## Films with (110) faces: electron affinity, band gap and ionisation energy

We list 8 films with (110) faces in the table below. Each row shows the electron affinity, band gap and ionisation energy of one crystal. These values were computed with LDA in Quantum ESPRESSO 7.5. All structures had already been relaxed with r2SCAN. This is a different method from the one used for the values.

| crystal | crystal structure | film | electron affinity (eV) | band gap (eV) | ionisation energy (eV) |
|---|---|---|---|---|---|
| In2SbAs(110) | I-42d | 13.4 Å | 4.47 | 0.4 | 4.87 |
| MgTe2(110) | Pa-3 | 12.4 Å | 4.12 | 0.9 | 5.01 |
| BP(110) | zinc blende | 19.2 Å | 5.40 | 0.3 | 5.67 |
| CdSe(110) | zinc blende | 4.4 Å | 4.19 | 1.8 | 5.95 |
| ZnO(110) | zinc blende | 11.3 Å | 5.22 | 1.1 | 6.29 |
| Na2PtH6(110) | Fm-3m | 10.2 Å | 2.87 | 3.5 | 6.32 |
| LaVO4(110) | I4_1/amd | 10.5 Å | 4.57 | 2.8 | 7.41 |
| GeO2(110) | I-42d | 9.0 Å | 6.10 | 2.3 | 8.37 |

Crystals with a higher ionisation energy mostly have a larger band gap as well. GeO2(110) and Na2PtH6(110) go against this tendency. The ionisation energy of GeO2(110) is higher, at 8.37 eV against 6.32 eV. Yet its band gap is smaller, at 2.3 eV against 3.5 eV. Na2PtH6(110) has the largest band gap in the table, at 3.5 eV. BP(110) has the smallest, at 0.3 eV.